## Crystals of space group C2: longitudinal speed of sound, Debye temperature and Young's modulus

The following table gives calculated values of longitudinal speed of sound, Debye temperature and Young's modulus for 11 crystals of space group C2. All calculations used SevenNet-l3i5 and were run in SevenNet 0.13.0.

```
crystal      longitudinal speed of sound (km/s)  elastic Debye temperature (K)  Young's modulus (GPa)
Cs2AlGaS4                                   2.5                         140.67                   14.8
CdAu3P6                                     3.4                         161.27                   35.0
Cd2Si2Sb3As                                 3.5                         179.36                   37.6
TiGe2O6                                     3.7                         302.78                   42.2
Ga3In2As5                                   4.1                         254.38                   68.8
LaYNb2O8                                    5.4                         377.36                  107.2
TiGe4SnO12                                  5.6                         437.52                  110.8
Sc2TaNbO8                                   5.9                         434.52                  136.8
Si2CO6                                      7.4                         688.69                  142.1
Zr3Ge3N8                                    6.3                         457.19                  151.4
YScTa2O8                                    5.6                         417.77                  156.8
```

At one end of the Young's modulus range stands YScTa2O8 with 156.8 GPa. At the other end stands Cs2AlGaS4 with 14.8 GPa. The Young's modulus and the longitudinal speed of sound tend to rise together: where the Young's modulus is higher, the longitudinal speed of sound is usually higher too.

The trend does not hold for every pair. YScTa2O8 has the higher Young's modulus (156.8 GPa against 142.1 GPa), yet its longitudinal speed of sound is lower than that of Si2CO6 (5.6 km/s against 7.4 km/s). Averaged over the 6 crystals that contain oxygen, the Young's modulus is 116.0 GPa, compared with 61.5 GPa for the remaining crystals.

Calculations of this type do not establish that all of these crystals can be made, and some have never been more than a model.